## Table of change in volume per atom, distance to the site's neighbours and substitution energy for point defects in crystals that contain antimony

Below are calculated change in volume per atom, distance to the site's neighbours and substitution energy for 12 point defects in crystals that contain antimony. The values come from rev-vdW-DF2 calculations run in VASP 6.6.1.

| crystal | crystal structure | defect | change in volume (%) | mean distance to neighbours (Å) | substitution energy (eV) |
|---|---|---|---|---|---|
| BSbN2 | P-3m1 | O-doped, cell of 32 atoms | -1.304 | 2.09 | -2.996 |
| ScGeSbTe4 | R3m | In-doped, cell of 28 atoms | 0.748 | 3.03 | -0.412 |
| Sb4Te3Se3 | P-1 | Sn-doped, cell of 30 atoms | -0.310 | 3.05 | -0.232 |
| GeSb2Te4 | R3m | Se-doped, cell of 28 atoms | -0.950 | 2.84 | -0.129 |
| SnSb2Te2S2 | R3m | As-doped, cell of 28 atoms | -2.128 | 2.76 | 0.135 |
| Sb4Te5Se | R3m | As-doped, cell of 40 atoms | -0.993 | 2.83 | 0.697 |
| SnBiSbSe4 | R3m | As-doped, cell of 28 atoms | -1.699 | 2.98 | 0.925 |
| GeBiSbTe4 | R3m | P-doped, cell of 28 atoms | -2.522 | 2.74 | 0.944 |
| Sb2Te2Se | P-1 | As-doped, cell of 30 atoms | -0.818 | 2.96 | 0.998 |
| GeSb2Te3Se | Pm | P-doped, cell of 28 atoms | -2.134 | 2.51 | 1.069 |
| Sb2S3 | R-3m | As-doped, cell of 35 atoms | -0.442 | 2.77 | 1.115 |
| ScGe2SbTe5 | P3m1 | B-doped, cell of 36 atoms | -0.426 | 2.82 | 2.696 |

Of all entries, the substitution energy is highest for B-doped ScGe2SbTe5, at 2.696 eV, and lowest for O-doped BSbN2, at -2.996 eV. In this set, knowing the substitution energy gives no useful indication of the distance to the site's neighbours. All defects are neutral. Energies refer to exchange of atoms with the pure elements.